Computed effective electron mass and minimum direct gap of crystals of four elements

For 8 crystals of four elements, I calculated the effective electron mass and minimum direct gap with PBE+rVV10L in VASP 6.6.1, and the results are in the table below. For the geometries, I used structures relaxed with r2SCAN. The average atomic mass column needs no calculation beyond the formula itself.

\begin{tabular}{lrrrr}
\hline
crystal & structure & electron mass (mₑ) & mean atomic mass (u) & minimum direct gap (eV) \\
\hline
CaMgNF & I-4m2 & 0.2 & 24.35 & 0.9 \\
Sr2ZrHfO6 & Fm-3m & 0.5 & 54.09 & 3.5 \\
Ca2ZrHfO6 & Fm-3m & 0.5 & 44.59 & 3.5 \\
ZrHfPb2O6 & Fm-3m & 0.3 & 78.01 & 2.4 \\
CaMgNCl & I-4m2 & 0.2 & 28.46 & 1.3 \\
K2NaAsCl6 & Fm-3m & 0.5 & 38.88 & 3.3 \\
Ba2ZrHfO6 & Fm-3m & 0.5 & 64.04 & 3.4 \\
CaMgHN & I-4m2 & 0.4 & 19.85 & 1.8 \\
\hline
\end{tabular}

The 3 crystals that contain magnesium have a mean minimum direct gap of 1.3 eV, and the others one of 3.2 eV. Where the effective electron mass is larger, the minimum direct gap tends to be larger too. Against this, CaMgHN has a larger effective electron mass than ZrHfPb2O6 (0.4 mₑ against 0.3 mₑ), while its minimum direct gap is smaller: 1.8 eV against 2.4 eV.